# Calculated distance to the site's neighbours and maximum gap near the Fermi level for magnesium-doped crystals

The table gives distance to the site's neighbours and maximum gap near the Fermi level of 9 magnesium-doped crystals. These are calculated values, obtained with r2SCAN in VASP 6.6.1.

\begin{tabular}{lrrrr}
\hline
crystal & crystal structure & defect & mean distance to neighbours (Å) & max. gap near the Fermi level (eV) \\
\hline
InSb & zinc blende & Mg-doped, cell of 32 atoms & 2.7985 & 0.20 \\
NaIO4 & I4\_1/a & Mg-doped, cell of 24 atoms & 2.3478 & 2.09 \\
CdSe & zinc blende & Mg-doped, cell of 32 atoms & 2.5760 & 1.15 \\
Be2GaCuSe4 & I-42m & Mg-doped, cell of 32 atoms & 2.5174 & 1.59 \\
NaNbS2 & P6\_3/mmc & Mg-doped, cell of 32 atoms & 2.7037 & 0.44 \\
Al3As2P & Cm & Mg-doped, cell of 36 atoms & 2.5356 & 1.80 \\
CdTe & zinc blende & Mg-doped, cell of 32 atoms & 2.7967 & 1.27 \\
GaSb & wurtzite & Mg-doped, cell of 36 atoms & 2.7460 & 0.32 \\
WO3 & P4/nmm & Mg-doped, cell of 32 atoms & 1.9885 & 1.61 \\
\hline
\end{tabular}

Crystals with a larger distance to the site's neighbours mostly have a smaller maximum gap near the Fermi level. The trend fails for Mg-doped CdTe and Mg-doped NaNbS2. Of the two, Mg-doped CdTe has the larger distance to the site's neighbours, at 2.7967 Å against 2.7037 Å. Yet its maximum gap near the Fermi level of 1.27 eV is larger than the 0.44 eV of Mg-doped NaNbS2.